### Calculated maximum gap near the Fermi level and substitution energy for carbon-doped crystals

The table below lists the maximum gap near the Fermi level and substitution energy of 6 carbon-doped crystals, all calculated with LDA in VASP.

```json
[
  {"crystal": "GeSe", "crystal structure": "–", "defect": "C-doped, sheet, cell of 32 atoms", "max. gap near the Fermi level (eV)": 0.87, "substitution energy (eV)": 3.50},
  {"crystal": "Al4AsP3", "crystal structure": "Amm2", "defect": "C-doped, −1.2% biaxial strain in the (001) plane, cell of 32 atoms", "max. gap near the Fermi level (eV)": 1.25, "substitution energy (eV)": 1.91},
  {"crystal": "Si5GeN8", "crystal structure": "Pm", "defect": "C-doped, cell of 42 atoms", "max. gap near the Fermi level (eV)": 2.82, "substitution energy (eV)": 4.31},
  {"crystal": "Mg2SiGeN4", "crystal structure": "Pc", "defect": "C-doped, cell of 32 atoms", "max. gap near the Fermi level (eV)": 2.80, "substitution energy (eV)": 4.65},
  {"crystal": "Ge3N4", "crystal structure": "P31c", "defect": "C-doped, cell of 28 atoms", "max. gap near the Fermi level (eV)": 1.54, "substitution energy (eV)": 3.63},
  {"crystal": "Ga3AlN4", "crystal structure": "P3m1", "defect": "C-doped, cell of 32 atoms", "max. gap near the Fermi level (eV)": 2.25, "substitution energy (eV)": 5.02}
]
```

Looking at the substitution energy, the values span from 1.91 eV for C-doped Al4AsP3 to 5.02 eV for C-doped Ga3AlN4. There is a general tendency for the substitution energy to be higher in crystals whose maximum gap near the Fermi level is larger, with some exceptions. The tendency does not hold for C-doped Si5GeN8 and C-doped Ga3AlN4. Although the maximum gap near the Fermi level of C-doped Si5GeN8 is larger (2.82 eV against 2.25 eV), its substitution energy is lower than that of C-doped Ga3AlN4 (4.31 eV against 5.02 eV). We consider only neutral defects, with energies taken for atoms exchanged with the pure elements.